### A table of volume per atom, transverse speed of sound, elastic constant C12 and elastic constant C44 for crystals that contain selenium

Calculations with PBEsol in VASP 6.6.1 supply the volume per atom, transverse speed of sound, elastic constant C12 and elastic constant C44 of 6 crystals that contain selenium, which the following table sets side by side.

| crystal | structure | volume per atom (Å³) | transverse speed of sound (km/s) | C12 (GPa) | C44 (GPa) |
|---|---|---|---|---|---|
| Al4SeCN2 | I-42m | 13.15 | 4.862 | 103.5 | 118.0 |
| Be5SeS4 | I-4m2 | 14.70 | 4.710 | 28.8 | 78.9 |
| AlGa3Se6 | R3 | 21.07 | 2.083 | 65.9 | 16.9 |
| YAgSe2 | P3m1 | 25.25 | 1.627 | 48.4 | 8.4 |
| InAgSe2 | P-4m2 | 27.30 | 1.572 | 35.6 | 20.5 |
| MgHg3Se2S2 | R3m | 26.48 | 1.500 | 44.0 | 13.1 |

Crystals with a higher transverse speed of sound mostly have a smaller volume per atom. The trend does not hold for InAgSe2 and MgHg3Se2S2. The transverse speed of sound of InAgSe2 (1.572 km/s) exceeds that of MgHg3Se2S2 (1.500 km/s), while the volume per atom of InAgSe2 (27.30 Å³) is larger than the 26.48 Å³ of MgHg3Se2S2. Between Al4SeCN2, at 13.15 Å³, and InAgSe2, at 27.30 Å³, lie the volumes per atom of all the other crystals.